Calculations with r2SCAN in VASP 6.6.1 gave the density of states near the Fermi level and Fermi velocity of 8 crystals that contain zirconium. The table shows the results. All structures were first relaxed with PBE. The calculations here used those structures. The mean atomic mass is not a calculated result. It follows from the formula.

```
crystal,structure,DOS within 0.2 eV of the Fermi level (states/eV per atom),mean atomic mass (u),mean Fermi velocity (×10⁵ m/s)
ZrSi,Cmcm,0.3,59.7,5.08
ZrVN2,P-6m2,0.7,42.5,3.45
ZrNi,Cmcm,0.6,75.0,3.41
ZrNbC2,P4/mmm,0.3,52.0,7.13
ZrTiSi2,Pmmm,0.5,48.8,4.78
ZrGa3,I4/mmm,0.3,75.1,7.80
Zr2Zn,I4/mmm,0.9,82.6,3.38
ZrTaN2,P3m1,0.7,75.0,3.00
```

- ZrGa3 has the highest Fermi velocity in the table, 7.80 ×10⁵ m/s. ZrTaN2 has the lowest, 3.00 ×10⁵ m/s.
- In most cases, a higher density of states near the Fermi level comes with a lower Fermi velocity.
- ZrVN2 and ZrNi go against this trend. ZrVN2 has the higher density of states near the Fermi level of the two, 0.7 states/eV per atom against 0.6 states/eV per atom. Yet its Fermi velocity is higher: 3.45 ×10⁵ m/s against 3.41 ×10⁵ m/s.